Films with (100) faces that contain oxygen and their band gap, electron affinity and ionisation energy

The table below lists the band gap, electron affinity and ionisation energy of 9 films with (100) faces that contain oxygen, as calculated with RPBE in VASP 6.6.1. Structural relaxation was carried out beforehand, with PBEsol.

| crystal | crystal structure | film | band gap (eV) | electron affinity (eV) | ionisation energy (eV) |
|---|---|---|---|---|---|
| ZrSiO4(100) | I-4m2 | 5.6 Å | 3.3 | 2.429 | 5.69 |
| YScO3(100) | C2/m | 11.6 Å | 3.8 | 1.948 | 5.76 |
| Sr2HfTiO6(100) | I4/m | 11.2 Å | 3.1 | 2.948 | 6.03 |
| Nb2O5(100) | Pmmn | 9.5 Å | 2.1 | 4.082 | 6.15 |
| GaInO3(100) | C2/m | 12.7 Å | 2.0 | 4.541 | 6.51 |
| HfO2(100) | Pca2_1 | 10.4 Å | 4.2 | 2.783 | 7.01 |
| NbGaO4(100) | C2/m | 11.9 Å | 3.3 | 4.234 | 7.53 |
| TiO2(100) | P4_2/mnm | 4.6 Å | 3.3 | 4.564 | 7.84 |
| GeO2(100) | P4_2/mnm | 11.1 Å | 2.1 | 6.151 | 8.27 |

As the electron affinity increases, the ionisation energy mostly increases too. Compare Nb2O5(100) with HfO2(100). The electron affinity is larger for Nb2O5(100) (4.082 eV, against 2.783 eV), while the ionisation energy of Nb2O5(100) is lower (6.15 eV, against 7.01 eV). The ionisation energy ranges from 5.69 eV for ZrSiO4(100) to 8.27 eV for GeO2(100). GaInO3(100) (electron affinity 4.541 eV, ionisation energy 6.51 eV) and TiO2(100) (electron affinity 4.564 eV, ionisation energy 7.84 eV) agree closely in the first property and differ clearly in the second.